# Shear modulus and elastic constant C44 of crystals of space group P-3m1: calculated values

We calculated the shear modulus and elastic constant C44 of 10 crystals of space group P-3m1 with SevenNet-l3i5, using SevenNet, and collected the results in the table below.

| crystal | shear modulus (GPa) | C44 (GPa) |
|---|---|---|
| Ti2SnPb3O9 | 74 | 71.2 |
| Sr3HfNb2O9 | 69 | 90.7 |
| AlCo2 | 67 | 62.2 |
| Nb4BPS2 | 63 | 89.8 |
| LaYAl2O6 | 54 | 111.1 |
| Nb4BPTe2 | 36 | 45.1 |
| HfCrSb2 | 31 | 64.9 |
| Al2SnC2 | 27 | 4.3 |
| CdCu2SnO4 | 22 | 9.9 |
| ScGa2InS6 | 22 | 35.1 |

Across the table, the elastic constant C44 and the shear modulus mostly increased together. The comparison of LaYAl2O6 with Ti2SnPb3O9 ran counter to this: an elastic constant C44 of 111.1 GPa against 71.2 GPa came with a shear modulus of 54 GPa against 74 GPa, so the shear modulus of LaYAl2O6 was lower. The calculations did not show that all of the crystals can be prepared. Some of them exist only on paper.